**Table of defect formation energy and maximum gap near the Fermi level: point defects in crystals that contain selenium**

This table holds the defect formation energy and maximum gap near the Fermi level of 8 point defects in crystals that contain selenium. All values were computed in CP2K at the optB88-vdW level.

| crystal | crystal structure | defect | defect formation energy (eV) | max. gap near the Fermi level (eV) |
|---|---|---|---|---|
| PtSnSe2S2 | P3m1 | Sn-on-S antisite (next to 3 Sn), cell of 24 atoms | 1.66 | 0.202 |
| Pb4TeSe3 | Cmmm | Se vacancy (site 2 of 2), cell of 31 atoms | 2.44 | 0.245 |
| Sb2TeSe2 | R3m | Sb vacancy (next to 6 Se), cell of 34 atoms | 2.09 | 0.451 |
| W2Te2SeS | P3m1 | H interstitial, cell of 25 atoms | 0.92 | 0.459 |
| Pb3Se2S | Immm | S interstitial, cell of 31 atoms | 0.84 | 0.500 |
| Sb4Te2Se3S | Cm | Se vacancy (site 3 of 3), cell of 29 atoms | 1.50 | 0.512 |
| BaSe3 | P-42_1m | Se interstitial, cell of 33 atoms | 1.51 | 0.546 |
| GeSnSe2 | Pmc2_1 | Ge-on-Sn antisite, cell of 32 atoms | 0.33 | 0.824 |

No crystal here has a maximum gap near the Fermi level above that of the Ge-on-Sn antisite in GeSnSe2, which is 0.824 eV, and none has one below that of the Sn-on-S antisite in PtSnSe2S2, which is 0.202 eV. As a tendency, the crystals with the higher defect formation energies are those with the smaller maximum gaps near the Fermi level, with some exceptions. The Se interstitial in BaSe3 and the H interstitial in W2Te2SeS go the other way. Although the defect formation energy of the Se interstitial in BaSe3 is higher (1.51 eV versus 0.92 eV), its maximum gap near the Fermi level of 0.546 eV is larger than the 0.459 eV found for the H interstitial in W2Te2SeS. The energies listed are for neutral defects, where atoms are exchanged with the pure elements.